For this table I ran Quantum ESPRESSO 7.5 with PBEsol on 12 crystals that contain cobalt and took their density of states near the Fermi level, degree of spin polarisation near the Fermi level and maximum atomic spin moment from the output. The crystal structures I started from were relaxed with PBE. Unlike the other columns, the mean atomic mass needs no calculation. The formula determines it.

| crystal | DOS within 0.2 eV of the Fermi level (states/eV per atom) | degree of spin polarisation (%) | max. spin moment of an atom (μB) | mean atomic mass (u) |
|---|---|---|---|---|
| CoRu (P3m1) | 1.12 | 8 | 1.600 | 80.00 |
| Mn2FeCo (F-43m) | 1.07 | 65 | 2.659 | 56.16 |
| Fe5Co3 (Cmmm) | 0.64 | 47 | 2.663 | 57.00 |
| Co7Ir3 (P3m1) | 1.11 | 17 | 1.846 | 98.92 |
| Zr2FeCo3 (R-3m) | 1.09 | 34 | 1.965 | 69.18 |
| Co2IrRu (P4/mmm) | 1.27 | 10 | 0.996 | 102.79 |
| MnFe3CoPd3 (Pmm2) | 0.92 | 66 | 3.605 | 75.08 |
| Co3Ir (Pmm2) | 1.04 | 26 | 1.871 | 92.25 |
| Al2CoCu2 (R3m) | 0.70 | 41 | 1.167 | 48.00 |
| CoPt (CsCl type) | 1.73 | 89 | 2.044 | 127.01 |
| La2AlCo2As (P4mm) | 0.67 | 22 | 0.584 | 82.93 |
| Zr2Co3Os (R-3m) | 1.18 | 8 | 0.348 | 91.58 |

Of all the crystals here, MnFe3CoPd3 has the largest maximum atomic spin moment, 3.605 μB, and Zr2Co3Os the smallest maximum atomic spin moment, 0.348 μB. I see a general trend: a larger maximum atomic spin moment usually comes with a higher degree of spin polarisation near the Fermi level. CoRu and La2AlCo2As don't fit the trend. Although CoRu has the larger maximum atomic spin moment (1.600 μB versus 0.584 μB), its degree of spin polarisation near the Fermi level is lower: 8 % against 22 %. A further case is Fe5Co3 compared with CoPt. With 2.663 μB against 2.044 μB, Fe5Co3 has a larger maximum atomic spin moment, though its degree of spin polarisation near the Fermi level is lower, at 47 % for Fe5Co3 and 89 % for CoPt. Split by whether they contain iron, the crystals give mean maximum atomic spin moments of 2.723 μB (those 4) and 1.307 μB (the rest).